### Crystals that contain manganese and their calculated net spin moment per atom outside the frozen 4f shells and band gap on the k-point mesh

The following table contains net spin moment per atom outside the frozen 4f shells and band gap on the k-point mesh for 6 crystals that contain manganese. The values were calculated with VASP 6.6.1 at the r2SCAN level. The crystal structures were relaxed beforehand with PBE+U. Zero stands for any gap under 0.1 eV. Mean atomic masses are obtained from the formulas alone and were not calculated. Such calculations give no indication of whether every one of these crystals can be made, and some of them exist only on paper.

| crystal | structure | net moment per atom, without frozen 4f (μB) | mean atomic mass (u) | gap on the k-point mesh (eV) |
|---|---|---|---|---|
| CaPrMn2O6 | Pmn2_1 | 0.700 | 38.7 | 0.0 |
| Pr3Mn2Sb3O14 | R-3m | 0.000 | 51.0 | 0.8 |
| Tb2MnZn2O7 | P-42_1m | 0.250 | 51.3 | 1.1 |
| ErMn2F8 | I-42m | 0.000 | 39.0 | 0.0 |
| TbMnO3 | Pnma | 0.800 | 52.4 | 0.1 |
| Ca3TbMn4O12 | Pm | 0.649 | 34.5 | 0.0 |

Where the mean atomic mass is higher, the band gap on the k-point mesh is, as a rule, larger too. Against this trend, the band gap on the k-point mesh of TbMnO3 (0.1 eV) is smaller than that of Pr3Mn2Sb3O14 (0.8 eV), even though the mean atomic mass of TbMnO3 (52.4 u) is higher than that of Pr3Mn2Sb3O14 (51.0 u).